**Crystals of two elements: minimum direct gap and effective electron mass**

Each of the 9 crystals of two elements in the table was calculated with LDA (VWN) using FLEUR, and the columns give their minimum direct gap and effective electron mass. The geometries entering these calculations come from an earlier relaxation with r2SCAN+D3(BJ).

```
crystal	minimum direct gap (eV)	electron mass (mₑ)
GaSe (C2/m)	1.28	0.3
As2S3 (Pnma)	1.05	0.3
MgI2 (CdI2 type)	3.46	0.5
BaO (P4/nmm)	3.52	0.8
HgI (I4/mmm)	1.79	0.2
HgCl (I4/mmm)	2.91	0.6
HgI2 (P4_2/nmc)	0.95	0.2
As2Se3 (Pnma)	0.68	0.3
PbO (P4/nmm)	2.20	0.3
```

The minimum direct gap and the effective electron mass go roughly hand in hand: a larger minimum direct gap usually comes with a larger effective electron mass. An exception is found in HgI and As2Se3, where the crystal with the larger minimum direct gap, HgI (1.79 eV against 0.68 eV), has the smaller effective electron mass, 0.2 mₑ against 0.3 mₑ. With 3.46 eV and 3.52 eV, MgI2 and BaO are close in minimum direct gap, yet their effective electron mass is 0.5 mₑ and 0.8 mₑ respectively.